### Results for crystals of space group P3m1 that contain carbon: lattice parameter a and density

The table lists the lattice parameter a and density of 11 crystals of space group P3m1 that contain carbon, calculated with rev-vdW-DF2 in VASP 6.6.1. The column for mean atomic mass was derived from the chemical formula, not calculated. The calculations did not settle whether every crystal listed can be made. Some are known only on paper.

| crystal | a (Å) | mean atomic mass (u) | density (g/cm³) |
|---|---|---|---|
| Si7GeC4 | 3.2183 | 26.44 | 3.38 |
| SiAs2Se5C | 3.7022 | 64.98 | 5.37 |
| Si4SnPbC4 | 3.1993 | 48.63 | 5.41 |
| GeC | 2.8900 | 42.32 | 5.47 |
| Zr2Ge2SnC | 3.3022 | 76.40 | 5.83 |
| Si2Te5SeC | 3.9428 | 87.24 | 5.90 |
| GeSn2C | 3.3515 | 80.52 | 6.38 |
| Ge2Te5SeC | 4.0029 | 97.14 | 6.39 |
| Ge2PbC3 | 2.9973 | 64.75 | 7.46 |
| WSiC2 | 3.1037 | 58.99 | 8.42 |
| Ta5Ge3Sn3C5 | 3.3333 | 96.18 | 8.99 |

As a tendency, the lattice parameter a was larger for crystals with a higher mean atomic mass. Ge2PbC3 and Si7GeC4 did not follow this tendency. Ge2PbC3 had the higher mean atomic mass of the two (64.75 u against 26.44 u), but its lattice parameter a of 2.9973 Å was smaller than the 3.2183 Å of Si7GeC4.